# Crystals of three elements: mean nearest-neighbour distance, formation energy, minimum optical phonon frequency and maximum zone-centre phonon frequency without LO shift

The table lists mean nearest-neighbour distance, formation energy, minimum optical phonon frequency and maximum zone-centre phonon frequency without LO shift for 14 crystals of three elements, all computed with PBEsol in VASP.

| crystal | mean nearest-neighbour distance (Å) | formation energy (eV/atom) | min. optical phonon at Γ (cm⁻¹) | max. phonon at Γ, no LO shift (cm⁻¹) |
|---|---|---|---|---|
| BaSnS2 (R-3m) | 3.01 | -1.218 | 40.5 | 231 |
| KICl2 (R-3m) | 2.76 | -1.152 | 18.7 | 261 |
| AuPdSn (I4/mmm) | 2.75 | -0.334 | 54.8 | 170 |
| Nb2CoRu (P4/mmm) | 2.66 | -0.106 | 52.4 | 219 |
| HfAlCu (half-Heusler) | 2.57 | -0.257 | 213.9 | 296 |
| Cd4HgS5 (R3m) | 2.53 | -0.529 | 22.7 | 294 |
| Cu2IBr (R3m) | 2.47 | -0.300 | 32.6 | 169 |
| NbCu3S4 (P-43m) | 2.32 | -0.628 | 91.7 | 433 |
| CdHgO2 (R3m) | 2.21 | -0.619 | 20.7 | 446 |
| ZrV3C4 (Pm-3m) | 2.14 | -0.445 | 175.7 | 804 |
| CdCuO2 (P-4m2) | 2.02 | -0.776 | 137.1 | 565 |
| Ta2ZnO6 (P4_2/mnm) | 1.99 | -2.607 | 39.8 | 878 |
| B2PN (R-3m) | 1.91 | 0.837 | -659.5 | 776 |
| Si4PbC5 (P3m1) | 1.90 | 0.240 | 78.6 | 910 |

There is no clear relation between the mean nearest-neighbour distance and the formation energy in this table. The formation energy ranges from -2.607 eV/atom for Ta2ZnO6 to 0.837 eV/atom for B2PN. Where the table lists a negative frequency, read it as imaginary. The structure is then not stable in this form.